The following 15 crystals of space group Amm2 were calculated with PBE in CP2K 2026.2, and the table reports their net spin moment per atom, formation energy and degree of spin polarisation near the Fermi level.

| crystal | net moment per atom (μB) | formation energy (eV/atom) | degree of spin polarisation (%) |
|---|---|---|---|
| CaMn5Ir2 | 2.444 | 0.1595 | 8.95 |
| Co9Ag | 1.517 | 0.1442 | 61.51 |
| Ga2FeAg | 0.590 | 0.0998 | 50.26 |
| Co9Cu | 1.498 | 0.0345 | 60.68 |
| MnFeCoPd | 2.224 | -0.0555 | 60.40 |
| MnFeCoPt | 2.252 | -0.1853 | 51.07 |
| Co2Pt4Ge3 | 0.218 | -0.1965 | 49.63 |
| Ti2TaCo3Ge3 | 0.190 | -0.4619 | 3.29 |
| Zr2VRu3Si3 | 0.163 | -0.7714 | 27.40 |
| Zr2VIr3Si3 | 0.172 | -0.9328 | 7.47 |
| Zr3VCN3 | 0.120 | -1.4137 | 13.72 |
| Hf3VCN3 | 0.147 | -1.5303 | 7.09 |
| BaSrRu2O6 | 0.112 | -1.6868 | 9.26 |
| CaVSeO2 | 0.200 | -1.9389 | 95.45 |
| VMoO5 | 0.094 | -2.0128 | 60.41 |

- Of all entries, CaMn5Ir2 shows the largest net spin moment per atom (2.444 μB). At the other end stands VMoO5, with 0.094 μB.
- In general, the net spin moment per atom rises with the formation energy, though not in every case.
- Ga2FeAg and MnFeCoPt run counter to this tendency. Ga2FeAg has the higher formation energy of the two, 0.0998 eV/atom against -0.1853 eV/atom, but a smaller net spin moment per atom, 0.590 μB against 2.252 μB.
- Averaged over the 3 crystals that contain manganese, the net spin moment per atom is 2.307 μB. The remaining crystals average 0.418 μB.